Using PBE as implemented in the unnamed plane-wave code, we computed the volume per atom and band gap of 6 crystals that contain bromine, and the table shows them side by side. The mean atomic mass is not a calculated result. It follows directly from the chemical formula.

```
crystal    structure  mean atomic mass (u)  volume per atom (Å³)  band gap (eV)
Be3H4Br2       P-3m1                    21                 10.52           0.00
ZrBr5          P-3m1                    82                 31.70           0.00
PtBr2       fluorite                   118                 24.48           0.00
LaBr3     Cu3Au type                    95                 27.61           0.83
RbBr          P3_221                    83                 43.17           4.19
Rb2BrCl         R-3m                    72                 40.31           4.34
```

A larger volume per atom generally goes with a larger band gap here, although individual crystals may not follow it. The rule does not hold for every pair. ZrBr5 has a larger volume per atom than LaBr3 (31.70 Å³ against 27.61 Å³), yet a smaller band gap (0.00 eV against 0.83 eV).